I've put the electronic permittivity and minimum direct gap of 6 crystals that contain oxygen into the table below. The figures come from SG4 calculations run in VASP. The crystal structures themselves come from an earlier relaxation with r2SCAN. The mean atomic masses come straight from the chemical formulae rather than from the calculations.

```
crystal       electronic relative permittivity  mean atomic mass (u)  minimum direct gap (eV)
SrTiO3 (R3c)                               6.2                    37                      2.0
CdTiO3 (R3c)                               6.4                    42                      2.5
CaTiO3 (R3c)                               5.8                    27                      2.9
Nb2O5 (C2/m)                               5.1                    38                      2.9
HfGeN2O (Cc)                               4.1                    59                      3.5
MgTiO3 (R3c)                               5.1                    24                      3.6
```

The electronic permittivity ranges from 4.1 for HfGeN2O up to 6.4 for CdTiO3. On the whole, crystals with a larger minimum direct gap have a lower electronic permittivity, though not without exceptions. There are exceptions, such as CdTiO3 compared with SrTiO3. The minimum direct gap is larger for CdTiO3, at 2.5 eV rather than 2.0 eV, and yet the electronic permittivity is higher, at 6.4 rather than 6.2.